This table shows the effective hole mass and effective electron mass of 17 crystals that contain sulfur. None of the values is measured: all were calculated in VASP 6.6.1 with PBE.

```
crystal,structure,hole mass (mₑ),electron mass (mₑ)
ScGa2InS6,P-3m1,0.391,0.181
Mg3Cd3Se5S,P31m,0.368,0.135
Zn3PbS4,R3m,0.997,0.710
NaLiNbPS6,R3,1.324,1.256
Mg3Zn2Be3S8,C2/m,0.801,0.635
ZrSnSe2S2,P222_1,1.524,0.586
CaZnCr4S8,F-43m,2.854,0.541
Ga2Tl2Te3S,Cmcm,0.551,0.541
MgZn2CdS4,Pm,0.502,0.184
Mg2PbSeS2,P3m1,1.151,0.660
BaPt2S3,P4_12_12,1.102,0.993
ZnCdHgS3,Cm,0.216,0.085
Mg2Zn4Se5S,P3m1,0.392,0.140
Bi2S3,Pnma,0.877,0.334
BaPbSeS,R3m,0.426,0.255
ZrSeS,I2_12_12_1,1.330,0.974
MgCd4S5,R3m,0.419,0.151
```

Crystals with a larger effective electron mass tend to have a larger effective hole mass as well. We should not read too much into this tendency. For BaPt2S3 the effective electron mass is 0.993 mₑ and for CaZnCr4S8 it is 0.541 mₑ, so BaPt2S3 has the larger effective electron mass. Its effective hole mass, however, is smaller, at 1.102 mₑ against 2.854 mₑ. The mean effective electron mass is 0.139 mₑ for the 4 crystals that contain cadmium, and 0.600 mₑ for those that do not.